Log entry: effective electron mass and minimum direct gap of crystals of space group Fm-3m

Below are the effective electron mass and minimum direct gap for 13 crystals of space group Fm-3m. I computed every value with r2SCAN in VASP 6.6.1.

```
crystal    electron mass (mₑ)  minimum direct gap (eV)
Sr2HfSnO6               0.361                     4.86
BaCaTi2O6               0.614                     2.25
Cs2TeI6                 0.307                     1.89
Ca2ZrTiO6               0.622                     2.97
Ba3WS6                  0.409                     0.37
K2SnI6                  0.217                     0.30
Cs2InAgF6               0.445                     2.63
K2ScAuCl6               0.511                     2.74
CsTlCl3                 0.317                     1.82
MgPb2TeO6               0.486                     3.41
CsTlBr3                 0.233                     1.20
CsTlF3                  0.646                     2.99
Rb3Sb                   0.154                     1.20
```

The effective electron mass runs from 0.154 mₑ for Rb3Sb up to 0.646 mₑ for CsTlF3. On the whole the effective electron mass goes up with the minimum direct gap, with some exceptions. Sr2HfSnO6 and BaCaTi2O6 do not fit the trend: minimum direct gap 4.86 eV against 2.25 eV, yet effective electron mass 0.361 mₑ against 0.614 mₑ, so the effective electron mass of Sr2HfSnO6 is smaller. Mean effective electron mass: 0.521 mₑ over the 4 crystals that contain oxygen, 0.360 mₑ over all others.